**Band gap and effective hole mass for a set of crystals that contain carbon**

The table below lists band gap and effective hole mass for 15 crystals that contain carbon, all calculated at the GLLB-SC level with GPAW 26.7.0. Relaxation of the structures had been done with r2SCAN before this step.

| crystal | structure | band gap (eV) | hole mass (mₑ) |
|---|---|---|---|
| Ti2CN4 | P-3m1 | 1.997 | 3.27 |
| CO2 | C2/c | 10.834 | 2.04 |
| LiCO2 | P2_1/c | 5.497 | 1.99 |
| HfSiC2 | R3m | 2.417 | 1.19 |
| Si7SnC8 | P3m1 | 1.815 | 0.70 |
| Si5SnC6 | C2 | 2.553 | 0.58 |
| Si6SnC5 | P31m | 1.253 | 0.52 |
| Si2SnC3 | P6_3mc | 2.070 | 0.48 |
| ZrSi7C8 | P3m1 | 1.465 | 0.42 |
| Si3SnC2 | P321 | 1.436 | 0.33 |
| SrAs2C | R-3m | 1.517 | 0.31 |
| CsPbHCO3 | P-6m2 | 2.943 | 0.30 |
| Si22SnC | Amm2 | 0.729 | 0.27 |
| SnC | P6_3mc | 1.243 | 0.22 |
| SnC | zinc blende | 1.116 | 0.12 |

- Among these crystals, Ti2CN4 has the largest effective hole mass (3.27 mₑ) and SnC (zinc blende) the smallest (0.12 mₑ).
- With some exceptions, the crystals whose effective hole mass is larger also show a larger band gap.
- Against this trend, Si7SnC8 has a larger effective hole mass than CsPbHCO3 (0.70 mₑ and 0.30 mₑ), but its band gap of 1.815 eV is smaller than the 2.943 eV of CsPbHCO3.
- Averaged over the 8 crystals that contain tin, the effective hole mass is 0.40 mₑ, compared with 1.36 mₑ for all others.